## Computed mean nearest-neighbour distance and surface energy of films that contain nitrogen

Listed below are 7 films that contain nitrogen with their mean nearest-neighbour distance and surface energy, all calculated with MACE-MPA-0 in MACE.

| crystal | crystal structure | film | mean nearest-neighbour distance (Å) | surface energy (J/m²) |
|---|---|---|---|---|
| BN(11-20) | wurtzite | 3.8 Å | 1.465 | 2.4 |
| HfTiN2(11-20) | P-6m2 | 6.1 Å | 2.059 | 2.3 |
| MgSiN2(110) | I-42d | 8.2 Å | 1.797 | 2.3 |
| HfTiN(100) | Cmmm | 10.4 Å | 2.112 | 1.9 |
| Mo2N(10-11) | R-3m | 7.4 Å | 2.100 | 1.8 |
| ZnGeN2(100) | Pna2_1 | 10.9 Å | 1.885 | 1.5 |
| YSc4N5(001) | I4/m | 9.1 Å | 2.199 | 1.2 |

Crystals with a larger mean nearest-neighbour distance mostly have a lower surface energy, though there are exceptions. Consider HfTiN(100) and ZnGeN2(100). Although the mean nearest-neighbour distance of HfTiN(100) is larger (2.112 Å against 1.885 Å), its surface energy is higher: 1.9 J/m² against 1.5 J/m². At 2.199 Å, the mean nearest-neighbour distance of YSc4N5(001) is the largest listed. BN(11-20) sits at the other end with 1.465 Å.